## Crystals that contain lithium: elastic constant C44 and longitudinal speed of sound

This table gives elastic constant C44 and longitudinal speed of sound for 8 crystals that contain lithium. None of these values are measured. They come from PBEsol calculations carried out in the unnamed code.

| crystal | C44 (GPa) | longitudinal speed of sound (km/s) |
|---|---|---|
| Li2HgPbTe4 (I-42m) | 5.72 | 2.44 |
| LiIn2BiS2 (I-4m2) | 17.92 | 3.12 |
| Cs2LiLaF6 (Fm-3m) | 19.56 | 3.20 |
| LiAu2 (CdI2 type) | 20.20 | 3.23 |
| LiAg2 (CdI2 type) | 17.63 | 3.76 |
| LiCu2 (CdI2 type) | 23.66 | 4.74 |
| NaLiNb2O6 (R3) | 23.04 | 5.57 |
| Li7TaO6 (R3) | 77.81 | 6.52 |

Crystals with a higher elastic constant C44 mostly have a higher longitudinal speed of sound as well, though this is a tendency and not a strict rule. Compare Cs2LiLaF6 with LiAg2. Although Cs2LiLaF6 has the higher elastic constant C44 (19.56 GPa versus 17.63 GPa), its longitudinal speed of sound of 3.20 km/s is lower than the 3.76 km/s of LiAg2.